**Computed change in volume per atom and distance to the site's neighbours of point defects in crystals that contain caesium**

The table below lists change in volume per atom and distance to the site's neighbours for 11 point defects in crystals that contain caesium. All values were calculated with PET-OMat-S in UPET.

```
crystal    crystal structure                                                              defect  change in volume (%)  mean distance to neighbours (Å)
CsPH2O4                 P2_1                                                              25% Sn                  7.64                           1.9725
CsK5Cl6                 C2/m                                                            8.33% Te                  3.64                           3.4393
CsCuO2                  Cmcm                                                              25% Zn                  1.37                           1.9380
CsAl3                  I-4m2                                          Cd-doped, cell of 24 atoms                  1.11                           2.7238
CsCo2As2              I4/mmm                                          Ni-doped, cell of 25 atoms                  0.29                           2.3547
Cs4HI2F                 Cmmm                                           O-doped, cell of 32 atoms                  0.01                           2.8332
CsBr                  I4/mmm  S-doped, −1.5% biaxial strain in the (001) plane, cell of 32 atoms                 −0.06                           3.5111
CsCaCl3                 Cmmm                      25% Y, −1.5% biaxial strain in the (110) plane                 −0.55                           2.6836
CsY2AsC                 P4mm                                           N-doped, cell of 30 atoms                 −0.82                           2.4068
CsRbCl2O6                R3m                                          Se-doped, cell of 30 atoms                 −1.24                           1.6973
CsO2                  I4/mmm                                          Rb-doped, cell of 24 atoms                 −2.01                           3.0970
```

In this table the change in volume per atom and the distance to the site's neighbours show no clear relation. The change in volume per atom of CsPH2O4 with 25% Sn is the largest in the set (7.64 %). The change in volume per atom of Rb-doped CsO2 is the smallest (−2.01 %).